The table lists the band gaps of 17 crystals of space group Fm-3m that contain oxygen, calculated with HSE06 in VASP 6.6.1. All structures used here were relaxed beforehand with PBEsol. Mean atomic masses are obtained from the formula and are not results of the calculations.

```
crystal    band gap (eV)  mean atomic mass (u)
Ba2LaPO6             5.8                 54.05
Sr2TaGaO6            5.5                 52.19
Ca2ZrHfO6            5.1                 44.59
Sr2NbGaO6            4.9                 43.39
Ba2NiWO6             3.9                 61.32
K2TaAsO6             3.7                 43.01
Sr2VInO6             3.1                 43.70
NaTi2BiO6            2.9                 42.37
Sr2VGaO6             2.8                 39.19
Ca2TiMnO6            2.7                 27.90
Mg2HfTiO6            2.6                 37.10
SnAsO3               1.2                 48.33
PbSbO3               0.6                 75.39
Ca2AgIO6             0.4                 41.09
Ca6GeSnO2            0.4                 46.38
BaSrRu2O6            0.0                 52.31
Ba2CuWO6             0.0                 61.80
```

Going down the group (Sr2VGaO6 2.8 eV, Sr2NbGaO6 4.9 eV, Sr2TaGaO6 5.5 eV), the band gap increases at every step. No systematic trend connects the mean atomic mass with the band gap in the table. The mean band gap is 4.4 eV among the 3 crystals that contain gallium and 2.3 eV among the rest.